**Computed minimum optical phonon frequency, Poisson's ratio and shear modulus of crystals of space group Pm-3m**

Below you will find minimum optical phonon frequency, Poisson's ratio and shear modulus of 14 crystals of space group Pm-3m. The numbers come from PBEsol calculations run in the unnamed plane-wave code.

| crystal | min. optical phonon at Γ (cm⁻¹) | Poisson's ratio | shear modulus (GPa) |
|---|---|---|---|
| Ta3WC4 | 123 | 0.23 | 239.8 |
| Ti4CN3 | 280 | 0.20 | 220.1 |
| Ti4C3N | 296 | 0.20 | 207.9 |
| Sc3HfN4 | 201 | 0.19 | 183.8 |
| Hf3VN4 | 134 | 0.24 | 173.5 |
| HfTa3CN3 | 106 | 0.28 | 172.1 |
| LaB6 | 186 | 0.20 | 134.7 |
| Ti3CdC | 161 | 0.22 | 109.2 |
| Ti3AlC | 227 | 0.23 | 108.2 |
| Y3MgN | 119 | 0.23 | 50.9 |
| Sc3AgN | 119 | 0.34 | 42.3 |
| Ca3PbF8 | 102 | 0.32 | 34.8 |
| Ba3GaO | 14 | 0.29 | 17.7 |
| Ba3MgO | 45 | 0.31 | 12.9 |

Sc3AgN comes out on top for Poisson's ratio with 0.34, while Sc3HfN4 sits at the bottom with 0.19. Sorting by Poisson's ratio mostly sorts by minimum optical phonon frequency in reverse: crystals with a higher Poisson's ratio generally show a lower minimum optical phonon frequency.

Compare Sc3AgN with Ba3GaO: Sc3AgN has the higher Poisson's ratio, 0.34 against 0.29, and still its minimum optical phonon frequency is higher, 119 cm⁻¹ against 14 cm⁻¹. Another exception is Ti4CN3 compared with Sc3HfN4. Ti4CN3 has the higher Poisson's ratio (0.20 against 0.19), yet its minimum optical phonon frequency of 280 cm⁻¹ is higher than the 201 cm⁻¹ of Sc3HfN4.